**Films that contain sulfur: ionisation energy, band gap and electron affinity**

Each row of the table is one of 10 films that contain sulfur. The columns hold ionisation energy, band gap and electron affinity. These were obtained from calculations with TPSS in VASP 6.6.1. The crystal structures were relaxed beforehand with PBEsol.

```json
[
  {"crystal": "Ge2TeS(010)", "crystal structure": "Cm", "film": "6.0 Å", "ionisation energy (eV)": 4.7, "band gap (eV)": 0.603, "electron affinity (eV)": 4.14},
  {"crystal": "MgZn3SeS3(010)", "crystal structure": "Cm", "film": "7.8 Å", "ionisation energy (eV)": 6.2, "band gap (eV)": 2.915, "electron affinity (eV)": 3.28},
  {"crystal": "MgCd2S3(11-20)", "crystal structure": "P3m1", "film": "4.1 Å", "ionisation energy (eV)": 6.2, "band gap (eV)": 2.763, "electron affinity (eV)": 3.46},
  {"crystal": "In2TeS(110)", "crystal structure": "Pmn2_1", "film": "7.8 Å", "ionisation energy (eV)": 5.4, "band gap (eV)": 0.867, "electron affinity (eV)": 4.56},
  {"crystal": "BeCdSeS(11-20)", "crystal structure": "R3m", "film": "5.8 Å", "ionisation energy (eV)": 6.0, "band gap (eV)": 2.396, "electron affinity (eV)": 3.63},
  {"crystal": "Pb3SeS2(10-10)", "crystal structure": "P-3m1", "film": "11.0 Å", "ionisation energy (eV)": 4.8, "band gap (eV)": 0.854, "electron affinity (eV)": 3.94},
  {"crystal": "Zr2SO3(100)", "crystal structure": "–", "film": "10 Å, S at the surface", "ionisation energy (eV)": 6.7, "band gap (eV)": 1.529, "electron affinity (eV)": 5.13},
  {"crystal": "Pb2SeS(110)", "crystal structure": "P4/mmm", "film": "12.0 Å", "ionisation energy (eV)": 4.3, "band gap (eV)": 1.044, "electron affinity (eV)": 3.30},
  {"crystal": "PbS(001)", "crystal structure": "rock salt", "film": "11.8 Å", "ionisation energy (eV)": 4.4, "band gap (eV)": 1.280, "electron affinity (eV)": 3.09},
  {"crystal": "Zn2SeS(11-20)", "crystal structure": "R3m", "film": "5.8 Å", "ionisation energy (eV)": 5.8, "band gap (eV)": 2.253, "electron affinity (eV)": 3.57}
]
```

The ionisation energy is highest for Zr2SO3(100) (6.7 eV) and lowest for Pb2SeS(110) (4.3 eV). Crystals with a larger band gap mostly have a higher ionisation energy as well. BeCdSeS(11-20) and Zr2SO3(100) are an example of an exception. Although the band gap of BeCdSeS(11-20) is larger, at 2.396 eV against 1.529 eV, its ionisation energy is lower, at 6.0 eV against 6.7 eV. Of the crystals in the table, 3 contain lead. Their mean ionisation energy is 4.5 eV. For the rest the mean is 5.9 eV.